## Outward shift of the neighbours, defect formation energy and maximum shift of a host atom of point defects in crystals that contain bismuth: calculated values

For 9 point defects in crystals that contain bismuth, the outward shift of the neighbours, defect formation energy and maximum shift of a host atom were calculated with the unnamed code at the r2SCAN+rVV10 level. The results are given in the table.

| crystal | crystal structure | defect | mean outward shift of neighbours (Å) | defect formation energy (eV) | max. shift of a host atom (Å) |
|---|---|---|---|---|---|
| GeBiSbTe4 | R3m | Te-on-Bi antisite, cell of 28 atoms | 0.02 | 1.3 | 0.24 |
| LaBiTeO2 | I4mm | Bi-on-La antisite, cell of 25 atoms | -0.05 | 5.7 | 0.06 |
| GeBiSb3Se7 | P3m1 | Se vacancy (site 5 of 7), cell of 35 atoms | -0.10 | 1.5 | 0.40 |
| Ge2BiSbTe5 | R3m | Ge vacancy (site 2 of 2), cell of 35 atoms | 0.06 | 0.4 | 0.34 |
| GeBi2Te4 | R3m | Ge vacancy, cell of 27 atoms | -0.01 | 1.0 | 0.27 |
| Pb2Bi2Te5 | P-3m1 | Te-on-Bi antisite, cell of 36 atoms | 0.12 | 1.1 | 0.31 |
| YPtBi | half-Heusler | Pt-on-Y antisite, cell of 24 atoms | -0.09 | 5.0 | 0.09 |
| CuBi | NiAs type | Bi-on-Cu antisite, cell of 32 atoms | 0.23 | 1.8 | 0.26 |
| GaGe3BiTe6 | R3m | Te vacancy (site 2 of 6), cell of 32 atoms | 0.33 | 1.2 | 0.33 |

Among the crystals listed, the maximum shift of a host atom is largest for the Se vacancy in GeBiSb3Se7, at 0.40 Å, and smallest for the Bi-on-La antisite in LaBiTeO2, at 0.06 Å. Crystals with a higher defect formation energy tend to have a smaller maximum shift of a host atom. A departure from this tendency is seen for the Se vacancy in GeBiSb3Se7 and the Ge vacancy in GeBi2Te4. Although the defect formation energy of the Se vacancy in GeBiSb3Se7 (1.5 eV) is higher than that of the Ge vacancy in GeBi2Te4 (1.0 eV), its maximum shift of a host atom is larger, at 0.40 Å against 0.27 Å. For the 5 entries that contain germanium, the maximum shift of a host atom averages 0.32 Å. The remaining entries average 0.18 Å. All defects are neutral. Their energies are given for atoms exchanged with the pure elements.